Table of density, formation energy and effective hole mass for crystals that contain oxygen

The table below lists the density, formation energy and effective hole mass of 16 crystals that contain oxygen, calculated with PBEsol in VASP.

| crystal | density (g/cm³) | formation energy (eV/atom) | hole mass (mₑ) |
|---|---|---|---|
| K3IO (Pm-3m) | 2.95 | -1.335 | 1.2 |
| Sr2SO (R-3m) | 4.33 | -2.408 | 0.6 |
| Ca2TiSnO6 (R3m) | 4.60 | -2.720 | 1.2 |
| ScZn4AlO7 (P6_3/mmc) | 5.04 | -2.208 | 1.2 |
| ZrHfAl4O10 (Amm2) | 5.04 | -3.232 | 1.1 |
| MgZnO2 (P-3m1) | 5.29 | -2.103 | 1.2 |
| ScGaCu2O4 (P-31m) | 5.39 | -1.891 | 2.1 |
| MgZnCd2O4 (P3m1) | 5.61 | -1.521 | 0.3 |
| SrZrGa2O6 (R32) | 6.21 | -2.495 | 2.1 |
| Ba3Al2SnO8 (Cm) | 6.21 | -2.631 | 1.9 |
| BaFe2SnO6 (R3) | 6.35 | -1.727 | 1.8 |
| Ba2SnO4 (I4/mmm) | 6.60 | -2.451 | 1.7 |
| AgNbO3 (R3c) | 6.88 | -1.933 | 1.7 |
| LaInO3 (Pnma) | 7.19 | -2.617 | 1.0 |
| HfSnO3 (P4mm) | 8.27 | -2.600 | 0.5 |
| LiTa2AgO6 (R32) | 8.35 | -2.396 | 1.9 |

No clear trend links the effective hole mass to the density across this set.